On the density of states near the Fermi level and surface energy of films with (010) faces that contain nitrogen

The table lists the density of states near the Fermi level and surface energy of 6 films with (010) faces that contain nitrogen, calculated with PBEsol in VASP.

| crystal | crystal structure | film | DOS within 0.2 eV of the Fermi level (states/eV per atom) | surface energy (J/m²) |
|---|---|---|---|---|
| TaNb2N3(010) | Amm2 | 5.9 Å | 0.58 | 3.232 |
| Zr2HfN3(010) | C2/m | 4.8 Å | 0.63 | 3.116 |
| Ti3MoN2(010) | Imm2 | 6.2 Å | 1.00 | 2.120 |
| ZrHf2Ti2N5(010) | Imm2 | 4.4 Å | 0.57 | 1.616 |
| Zr3HfNbN5(010) | Imm2 | 4.5 Å | 0.53 | 1.613 |
| HfTi4N5(010) | Immm | 6.4 Å | 0.40 | 1.511 |

Of the crystals in the table, Ti3MoN2(010) has the highest density of states near the Fermi level, 1.00 states/eV per atom, and HfTi4N5(010) the lowest density of states near the Fermi level, 0.40 states/eV per atom. Crystals with a higher surface energy tend to have a higher density of states near the Fermi level as well, though not without exception. TaNb2N3(010) and Ti3MoN2(010) depart from this pattern. The surface energy is higher for TaNb2N3(010) (3.232 J/m²) than for Ti3MoN2(010) (2.120 J/m²), yet the density of states near the Fermi level of TaNb2N3(010), at 0.58 states/eV per atom, is lower than the 1.00 states/eV per atom found for Ti3MoN2(010).